# Distance to the site's neighbours, change in volume per atom and density of states near the Fermi level computed for indium-doped crystals

The table below gives the distance to the site's neighbours, change in volume per atom and density of states near the Fermi level of 9 indium-doped crystals. All values come from r2SCAN calculations carried out in the unnamed plane-wave code.

```
crystal     crystal structure                                                              defect  mean distance to neighbours (Å)  change in volume (%)  DOS within 0.4 eV of the Fermi level (states/eV per atom)
AlCu                  WC type                                          In-doped, cell of 36 atoms                            2.791                   3.3                                                      0.300
TiSi2                    Fddd                                          In-doped, cell of 36 atoms                            2.759                   2.3                                                      0.373
FeGe                    P2_13                                          In-doped, cell of 32 atoms                            2.800                   2.2                                                      0.584
Ti3TaSi3Ge               Pmm2                                          In-doped, cell of 32 atoms                            2.860                   1.1                                                      0.538
Ag3Au                  I4/mmm                                          In-doped, cell of 32 atoms                            2.934                   0.8                                                      0.257
Tl                        hcp  In-doped, −1% biaxial strain in the (0001) plane, cell of 36 atoms                            3.484                  −0.1                                                      0.436
SiGe2Sn                Pmn2_1                                          In-doped, cell of 32 atoms                            2.610                  −0.2                                                      0.092
GeSn2C                  P-4m2                                          In-doped, cell of 32 atoms                            2.455                  −0.2                                                      0.171
GeSn                     P3m1                                          In-doped, cell of 24 atoms                            2.716                  −0.6                                                      0.125
```

As a rule, though not without exception, the crystals with the larger distance to the site's neighbours also show the higher density of states near the Fermi level. In-doped Ag3Au and In-doped TiSi2 depart from the trend. With a distance to the site's neighbours of 2.934 Å, In-doped Ag3Au exceeds In-doped TiSi2 (2.759 Å), yet the density of states near the Fermi level of In-doped Ag3Au, 0.257 states/eV per atom, is lower than that of In-doped TiSi2, 0.373 states/eV per atom.

The 3 crystals that contain tin have a mean density of states near the Fermi level of 0.129 states/eV per atom, the others one of 0.415 states/eV per atom. A near match in distance to the site's neighbours between In-doped TiSi2 (2.759 Å) and In-doped FeGe (2.800 Å) does not carry over to the density of states near the Fermi level, which is 0.373 states/eV per atom for the one and 0.584 states/eV per atom for the other. For the density of states near the Fermi level, In-doped FeGe marks the upper end of the table at 0.584 states/eV per atom, and In-doped SiGe2Sn marks the lower end at 0.092 states/eV per atom.